## Crystals of space group R-3c: mean nearest-neighbour distance, lattice parameter c and band gap

This table gives 10 crystals of space group R-3c and their mean nearest-neighbour distance, lattice parameter c and band gap. All values come from LDA calculations run in the unnamed plane-wave code.

```
crystal	mean nearest-neighbour distance (Å)	c (Å)	band gap (eV)
Ga2O3	1.9109	13.3057	3.0
SrNbO3	2.1193	13.6945	0.0
CaNbO3	2.0666	13.3416	0.0
Al2O3	1.8442	12.8915	6.4
Sr3MgIrO6	2.1238	10.9568	0.0
In2O3	2.1099	14.3717	1.3
Sr3CdIrO6	2.1597	11.5786	0.0
LiTaO3	1.9339	13.5703	3.3
Sc2O3	2.0381	13.9729	4.2
YScO3	1.9953	14.5133	3.4
```

The smallest mean nearest-neighbour distance is found for Al2O3, with 1.8442 Å. The largest is found for Sr3CdIrO6, with 2.1597 Å. Most crystals with a larger mean nearest-neighbour distance show a smaller band gap. Sc2O3 and Ga2O3 are an exception. Sc2O3 has the larger mean nearest-neighbour distance (2.0381 Å against 1.9109 Å). Yet its band gap is larger, at 4.2 eV against 3.0 eV. In the series Al2O3 1.8442 Å, Ga2O3 1.9109 Å, In2O3 2.1099 Å, one element moves down its group. The mean nearest-neighbour distance rises at each step.